### Table of effective hole mass and formation energy for crystals of three elements

For 12 crystals of three elements, the effective hole mass and formation energy were calculated with PBEsol in GPAW 26.7.0 and are given in the table. The formula alone determines the mean atomic mass given in the table.

| crystal | hole mass (mₑ) | formation energy (eV/atom) | mean atomic mass (u) |
|---|---|---|---|
| B2CS (R3m) | 0.41 | −0.08 | 16 |
| Al3InO6 (R-3) | 1.81 | −2.66 | 29 |
| MgZn2O3 (Cmc2_1) | 0.75 | −1.86 | 34 |
| Na2Se2S (Cmc2_1) | 0.36 | −0.64 | 47 |
| ScTaO4 (P-4m2) | 1.20 | −3.13 | 48 |
| LaFeO3 (R-3c) | 0.54 | −2.45 | 49 |
| LiPSe2 (Cc) | 0.35 | −0.53 | 49 |
| Rb4GeS4 (P-43m) | 5.31 | −0.99 | 60 |
| BaLi2Se2 (I4/mmm) | 0.54 | −1.55 | 62 |
| Cd4HgS5 (P3m1) | 0.27 | −0.56 | 81 |
| Ba3Te2Se (P3m1) | 0.84 | −1.80 | 124 |
| NbRhPb (half-Heusler) | 0.43 | −0.17 | 134 |

On the whole, as effective hole mass rises, formation energy falls, with some departures. Compare Rb4GeS4 with LaFeO3: effective hole mass 5.31 mₑ against 0.54 mₑ, formation energy −0.99 eV/atom against −2.45 eV/atom. The effective hole mass of Rb4GeS4 is larger, yet its formation energy is higher. The largest effective hole mass in the table belongs to Rb4GeS4 (5.31 mₑ), the smallest to Cd4HgS5 (0.27 mₑ).